**Crystals of three elements: band gaps**

Below you'll find the band gaps of 9 crystals of three elements. Everything was calculated in VASP at the PBE0 level. All structures had already been relaxed with PBE+D3(BJ) before these calculations. The mean atomic mass is fixed by the formula alone and isn't an output of the calculations.

\begin{tabular}{lrrr}
\hline
crystal & structure & mean atomic mass (u) & band gap (eV) \\
\hline
HfTeSe & P2/m & 128.4 & 0.000 \\
Bi4Se5S & Pm & 126.3 & 1.381 \\
GaInTe2 & P-6m2 & 109.9 & 1.372 \\
W2Se3S & P3m1 & 106.1 & 1.957 \\
Sb2Se2S & Pnma & 86.7 & 2.059 \\
GaAgBr4 & Cmcm & 82.9 & 4.635 \\
LiInBr4 & Cmmm & 73.6 & 3.377 \\
TiPtS4 & P2/m & 61.9 & 1.588 \\
MgCdCl4 & C2/m & 46.4 & 6.078 \\
\hline
\end{tabular}

The largest band gap in the table belongs to MgCdCl4, at 6.078 eV, and the smallest to HfTeSe, at 0.000 eV. Crystals with a higher mean atomic mass mostly have a smaller band gap. It doesn't hold for Sb2Se2S compared with TiPtS4. Its mean atomic mass is higher (86.7 u against 61.9 u), yet its band gap, at 2.059 eV, is larger than that of TiPtS4, at 1.588 eV. The 4 crystals that contain selenium have a mean band gap of 1.349 eV, the rest 3.410 eV.